Calculated defect formation energy, maximum shift of a host atom and outward shift of the neighbours of carbon vacancies

The table lists the defect formation energy, maximum shift of a host atom and outward shift of the neighbours of 12 carbon vacancies, calculated with SevenNet-l3i5 in SevenNet.

<table>
<tr><th>crystal</th><th>crystal structure</th><th>defect</th><th>defect formation energy (eV)</th><th>max. shift of a host atom (Å)</th><th>mean outward shift of neighbours (Å)</th></tr>
<tr><td>NbGaC2</td><td>P6_3mc</td><td>C vacancy (next to 3 Ga and 1 Nb), cell of 31 atoms</td><td>-1.496</td><td>0.5</td><td>0.233</td></tr>
<tr><td>ZrTi2C3</td><td>P-3m1</td><td>C vacancy (next to 6 Ti), cell of 23 atoms</td><td>0.167</td><td>0.1</td><td>0.124</td></tr>
<tr><td>NbC</td><td>rock salt</td><td>C vacancy, cell of 53 atoms</td><td>0.086</td><td>0.1</td><td>0.117</td></tr>
<tr><td>Hf2Al4C5</td><td>R-3m</td><td>C vacancy (next to 6 Hf), cell of 32 atoms</td><td>1.443</td><td>0.1</td><td>0.117</td></tr>
<tr><td>In2CN</td><td>R-3m</td><td>C vacancy, cell of 27 atoms</td><td>-4.123</td><td>0.1</td><td>0.117</td></tr>
<tr><td>Nb3WC4</td><td>Pm-3m</td><td>C vacancy (next to 6 Nb), cell of 31 atoms</td><td>-0.201</td><td>0.1</td><td>0.110</td></tr>
<tr><td>Si4Ge2SnC3</td><td>Cm</td><td>C vacancy (site 1 of 3), cell of 29 atoms</td><td>1.429</td><td>0.7</td><td>0.088</td></tr>
<tr><td>Ti3VSi2C2</td><td>P3m1</td><td>C vacancy (next to 6 Ti), cell of 31 atoms</td><td>2.317</td><td>0.1</td><td>0.081</td></tr>
<tr><td>Hf3GaC</td><td>Cmcm</td><td>C vacancy, cell of 29 atoms</td><td>2.487</td><td>0.1</td><td>0.051</td></tr>
<tr><td>TaVC</td><td>P3m1</td><td>C vacancy, cell of 26 atoms</td><td>2.201</td><td>0.0</td><td>0.005</td></tr>
<tr><td>YCI</td><td>–</td><td>C vacancy, sheet, cell of 23 atoms</td><td>0.436</td><td>0.6</td><td>-0.636</td></tr>
<tr><td>CaCN2</td><td>R-3m</td><td>C vacancy, cell of 51 atoms</td><td>2.249</td><td>0.6</td><td>-0.648</td></tr>
</table>

Crystals with a larger outward shift of the neighbours tend to have a lower defect formation energy, though not without exception. Compare the C vacancy in Ti3VSi2C2 and the C vacancy in YCI: the first has the larger outward shift of the neighbours, 0.081 Å against -0.636 Å, but its defect formation energy is higher, 2.317 eV against 0.436 eV. Of the crystals in the table, the C vacancy in NbGaC2 has the largest outward shift of the neighbours, 0.233 Å, and the C vacancy in CaCN2 the smallest outward shift of the neighbours, -0.648 Å. The defects carry no charge, and atoms removed or added are exchanged with the pure elements.